The table below holds calculated values of mean nearest-neighbour distance and band gap for 10 sheets that contain oxygen. All of them come from PBE runs in CP2K.

\begin{tabular}{lrr}
\hline
crystal & mean nearest-neighbour distance (Å) & band gap (eV) \\
\hline
As2O3 & 1.834 & 3.906 \\
CuO & 1.958 & 0.000 \\
NbVO4 & 1.967 & 0.000 \\
RhO2 & 2.016 & 0.000 \\
ZrHfSeS2O3 & 2.030 & 1.117 \\
CuSnO2 & 2.041 & 0.000 \\
CaSnO2 & 2.196 & 1.923 \\
Sn3SeS2O3 & 2.308 & 1.574 \\
GaClO & 2.319 & 1.266 \\
Ta4SeO & 2.508 & 0.000 \\
\hline
\end{tabular}

The mean nearest-neighbour distance and the band gap show no clear relation in this table.